The table below lists the distance to the site's neighbours, change in volume per atom and maximum gap near the Fermi level of 9 point defects in crystals that contain germanium. All values were calculated with PBE in GPAW.

| crystal | crystal structure | defect | mean distance to neighbours (Å) | change in volume (%) | max. gap near the Fermi level (eV) |
|---|---|---|---|---|---|
| Si7Ge | P-43m | 12.5% Ga | 2.415 | 0.09 | 0.382 |
| SiGe | Pm | P-doped, cell of 32 atoms | 2.413 | -0.21 | 0.240 |
| AlCuGe2P4 | I-4 | Zn-doped, cell of 32 atoms | 2.374 | -0.20 | 0.751 |
| SiGeO4 | Cmmm | Cl-doped, cell of 24 atoms | 2.372 | 15.88 | 1.769 |
| GeSnO4 | Cmmm | Bi-doped, cell of 24 atoms | 2.183 | 6.74 | 0.498 |
| Si11Ge | P3m1 | B-doped, cell of 48 atoms | 2.109 | -1.94 | 0.261 |
| GeC | zinc blende | B-doped, cell of 32 atoms | 2.028 | 1.05 | 1.449 |
| Ge3N4 | I-43d | O-doped, cell of 28 atoms | 1.955 | 1.90 | 0.997 |
| Si5GeN8 | Pm | 12.5% C | 1.874 | 2.32 | 2.262 |

Si5GeN8 with 12.5% C has the largest maximum gap near the Fermi level in the table (2.262 eV), while the smallest maximum gap near the Fermi level belongs to P-doped SiGe (0.240 eV). The maximum gap near the Fermi level and the change in volume per atom seem to follow each other: in most cases, a crystal with a larger maximum gap near the Fermi level also has a larger change in volume per atom. B-doped GeC and Bi-doped GeSnO4 go against this tendency. B-doped GeC has the larger maximum gap near the Fermi level of the two (1.449 eV against 0.498 eV), but its change in volume per atom (1.05 %) is smaller than that of Bi-doped GeSnO4 (6.74 %).